### Calculated density and mean nearest-neighbour distance of crystals of space group Pmmm

Using VASP with r2SCAN, I obtained density and mean nearest-neighbour distance for 12 crystals of space group Pmmm. These are listed in the table.

| crystal | density (g/cm³) | mean nearest-neighbour distance (Å) |
|---|---|---|
| Cs2CdPbBr3Cl3 | 4.379 | 2.96 |
| Mg2Cd2TeS3 | 4.838 | 2.70 |
| Ba2AuSbS4 | 5.182 | 2.75 |
| Nb3VO8 | 5.496 | 2.00 |
| HfTi2VSi4 | 6.139 | 2.57 |
| HfTiNb2Si4 | 6.861 | 2.61 |
| HfSiSn2O8 | 7.062 | 1.95 |
| ZnPbB4 | 7.489 | 2.08 |
| Pb4Te2SeS | 7.821 | 3.14 |
| Hf2GeSnO8 | 8.074 | 1.97 |
| Hf3TiC4 | 10.990 | 2.26 |
| Hg3Sb | 11.200 | 2.99 |

No clear connection between the mean nearest-neighbour distance and the density shows up in these results. I find the highest density for Hg3Sb (11.200 g/cm³) and the lowest for Cs2CdPbBr3Cl3 (4.379 g/cm³).